Below are the density and volume per atom of 14 crystals of three elements. We calculated them with PBE, using VASP 6.6.1. Mean atomic mass comes from the chemical formula alone. No calculation was needed for it.

```json
[
  {"crystal": "CsBe3Ag", "structure": "Pmmm", "density (g/cm³)": 2.34, "mean atomic mass (u)": 53.6, "volume per atom (Å³)": 38.02},
  {"crystal": "Mg3Zn2O", "structure": "Cmmm", "density (g/cm³)": 2.90, "mean atomic mass (u)": 36.6, "volume per atom (Å³)": 20.93},
  {"crystal": "Ca2SeO", "structure": "R-3m", "density (g/cm³)": 3.68, "mean atomic mass (u)": 43.8, "volume per atom (Å³)": 19.77},
  {"crystal": "Be3PdCl3", "structure": "Pm-3m", "density (g/cm³)": 3.70, "mean atomic mass (u)": 34.3, "volume per atom (Å³)": 15.36},
  {"crystal": "Be2SeO2", "structure": "P3m1", "density (g/cm³)": 3.90, "mean atomic mass (u)": 25.8, "volume per atom (Å³)": 10.98},
  {"crystal": "GaB2As3", "structure": "P4mm", "density (g/cm³)": 4.90, "mean atomic mass (u)": 52.7, "volume per atom (Å³)": 17.84},
  {"crystal": "Be2CdTe3", "structure": "Cmc2_1", "density (g/cm³)": 5.36, "mean atomic mass (u)": 85.5, "volume per atom (Å³)": 26.49},
  {"crystal": "LiPr3N2", "structure": "P6/mmm", "density (g/cm³)": 5.59, "mean atomic mass (u)": 76.3, "volume per atom (Å³)": 22.64},
  {"crystal": "Cd3SnO", "structure": "Immm", "density (g/cm³)": 6.33, "mean atomic mass (u)": 94.4, "volume per atom (Å³)": 24.76},
  {"crystal": "Ho2Sb2N", "structure": "P4/mmm", "density (g/cm³)": 7.05, "mean atomic mass (u)": 117.5, "volume per atom (Å³)": 27.65},
  {"crystal": "Au3SbS3", "structure": "Pm-3m", "density (g/cm³)": 8.76, "mean atomic mass (u)": 115.5, "volume per atom (Å³)": 21.90},
  {"crystal": "ZrTl2F", "structure": "I4/mmm", "density (g/cm³)": 8.76, "mean atomic mass (u)": 129.7, "volume per atom (Å³)": 24.59},
  {"crystal": "HoMoN2", "structure": "P4/mmm", "density (g/cm³)": 9.39, "mean atomic mass (u)": 72.2, "volume per atom (Å³)": 12.77},
  {"crystal": "NaTa3O2", "structure": "P6/mmm", "density (g/cm³)": 11.14, "mean atomic mass (u)": 99.6, "volume per atom (Å³)": 14.85}
]
```

Crystals with a higher density tend to have a higher mean atomic mass as well. The rule is not strict. Be2SeO2 is an exception. Its density is higher than that of CsBe3Ag (3.90 g/cm³ against 2.34 g/cm³). Yet its mean atomic mass is lower: 25.8 u against 53.6 u. CsBe3Ag is the less dense crystal, though its atoms are heavier. That comes down to volume. Each atom occupies 38.02 Å³ in CsBe3Ag and 10.98 Å³ in Be2SeO2. Mass divided by volume per atom gives the density. Another counter-example is HoMoN2 compared with Cd3SnO. The higher density belongs to HoMoN2, with 9.39 g/cm³ against 6.33 g/cm³. Even so, HoMoN2 has a mean atomic mass of 72.2 u, which is lower than the 94.4 u of Cd3SnO. Density is mean atomic mass divided by volume per atom. For Cd3SnO the volume per atom is 24.76 Å³, and for HoMoN2 it is 12.77 Å³. So Cd3SnO is less dense, even with its heavier atoms. Volumes from PBE tend to be a little too large. So the densities are a little too low.